# The lattice thermal conductivity at 300 K, volume per atom and density of crystals that contain magnesium

This table covers 10 crystals that contain magnesium. For each, the lattice thermal conductivity at 300 K, volume per atom and density were computed with PET-OMAD-S. UPET was used.

<table>
<tr><th>crystal</th><th>structure</th><th>lattice thermal conductivity at 300 K (W/(m K))</th><th>volume per atom (Å³)</th><th>density (g/cm³)</th></tr>
<tr><td>MgZn2Te3</td><td>P3m1</td><td>10.3</td><td>29.679</td><td>5.0</td></tr>
<tr><td>MgZnTe2</td><td>P-4m2</td><td>10.7</td><td>30.595</td><td>4.7</td></tr>
<tr><td>MgCdSeS</td><td>P3m1</td><td>7.9</td><td>25.352</td><td>4.1</td></tr>
<tr><td>MgSe2</td><td>Pa-3</td><td>5.3</td><td>22.060</td><td>4.6</td></tr>
<tr><td>Mg2GaIn3O8</td><td>R-3m</td><td>15.4</td><td>12.245</td><td>5.7</td></tr>
<tr><td>MgCd3O4</td><td>P-4m2</td><td>10.3</td><td>15.011</td><td>5.9</td></tr>
<tr><td>Mg2Cd2HgTe5</td><td>R3m</td><td>1.7</td><td>33.945</td><td>5.4</td></tr>
<tr><td>MgZnO2</td><td>Pmmn</td><td>10.0</td><td>9.543</td><td>5.3</td></tr>
<tr><td>Mg3ZnSi2O8</td><td>R-3m</td><td>12.4</td><td>9.502</td><td>4.0</td></tr>
<tr><td>MgZn2O3</td><td>P3m1</td><td>32.9</td><td>11.842</td><td>4.7</td></tr>
</table>

Between volume per atom and density, no clear connection appears in this table. Density is the mean atomic mass divided by the volume per atom. With the mass in u and the volume in Å³, the quotient is multiplied by 1.6605 to give g/cm³. At the top of the range in density stands MgCd3O4, with 5.9 g/cm³. At the bottom stands Mg3ZnSi2O8, with 4.0 g/cm³.